Using CHGNet 0.3.0 in the chgnet package, we obtained the density and volume per atom of 8 crystals that contain copper. The table shows them. The mean atomic mass comes from the chemical formula, not from the calculations.

```json
[
  {"crystal": "InCuO3", "structure": "R3m", "density (g/cm³)": 6.41, "volume per atom (Å³)": 11.73, "mean atomic mass (u)": 45.3},
  {"crystal": "MgZn4CuO6", "structure": "P3m1", "density (g/cm³)": 5.02, "volume per atom (Å³)": 12.27, "mean atomic mass (u)": 37.1},
  {"crystal": "Ga2CuAgSe4", "structure": "I-4", "density (g/cm³)": 5.39, "volume per atom (Å³)": 24.13, "mean atomic mass (u)": 78.3},
  {"crystal": "MgCu2O3", "structure": "Cmc2_1", "density (g/cm³)": 4.76, "volume per atom (Å³)": 11.60, "mean atomic mass (u)": 33.2},
  {"crystal": "Be4AlCu", "structure": "F-43m", "density (g/cm³)": 3.63, "volume per atom (Å³)": 9.66, "mean atomic mass (u)": 21.1},
  {"crystal": "Cu3Au", "structure": "Cu3Au type", "density (g/cm³)": 11.99, "volume per atom (Å³)": 13.42, "mean atomic mass (u)": 96.9},
  {"crystal": "NiCu", "structure": "P-3m1", "density (g/cm³)": 9.03, "volume per atom (Å³)": 11.24, "mean atomic mass (u)": 61.1},
  {"crystal": "Ba2CuAg3O4", "structure": "C2/m", "density (g/cm³)": 6.35, "volume per atom (Å³)": 18.99, "mean atomic mass (u)": 72.6}
]
```

- In most cases, a higher mean atomic mass goes with a higher density.
- Ga2CuAgSe4 and InCuO3 go against this trend. The mean atomic mass of Ga2CuAgSe4 is higher (78.3 u against 45.3 u). Yet its density is lower: 5.39 g/cm³ against 6.41 g/cm³.
- Although the atoms of Ga2CuAgSe4 are heavier on average, Ga2CuAgSe4 has the lower density. Its atoms occupy more space, 24.13 Å³ against 11.73 Å³ for InCuO3. This fully explains the difference.